## Values of density of states near the Fermi level, density and mean nearest-neighbour distance calculated for crystals that contain tungsten

The table lists the density of states near the Fermi level, density and mean nearest-neighbour distance of 9 crystals that contain tungsten, calculated with PBEsol in VASP 6.6.1. The column of mean atomic mass is fixed by the composition and does not depend on the calculations.

```
crystal         DOS within 0.2 eV of the Fermi level (states/eV per atom)  density (g/cm³)  mean atomic mass (u)  mean nearest-neighbour distance (Å)
ReW3 (P4/mmm)                                                       0.634             19.8                   184                               2.7171
NiW2 (I4/mmm)                                                       1.344             16.7                   142                               2.6418
Ti2CuW3 (C2)                                                        1.048             12.9                   118                               2.6253
AlWMo2 (Ama2)                                                       0.438             11.1                   101                               2.5357
Ti2PdWSi4 (Pm)                                                      0.654              7.2                    62                               2.4297
TaW3N4 (Pmm2)                                                       0.433             16.0                    99                               2.1860
WMoN (I-4m2)                                                        0.646             13.7                    98                               2.0888
WSi2C3 (I-4m2)                                                      0.543              6.8                    46                               1.9189
WSi4C5 (R3m)                                                        0.174              5.5                    36                               1.8992
```

The smallest mean nearest-neighbour distance, 1.8992 Å, belongs to WSi4C5, and the largest, 2.7171 Å, to ReW3. Ordered by mean nearest-neighbour distance, the crystals fall roughly into the same order of mean atomic mass. The trend does not hold for Ti2PdWSi4 relative to TaW3N4. The mean nearest-neighbour distance is larger for Ti2PdWSi4 (2.4297 Å) than for TaW3N4 (2.1860 Å), while the mean atomic mass is lower for Ti2PdWSi4 (62 u) than for TaW3N4 (99 u).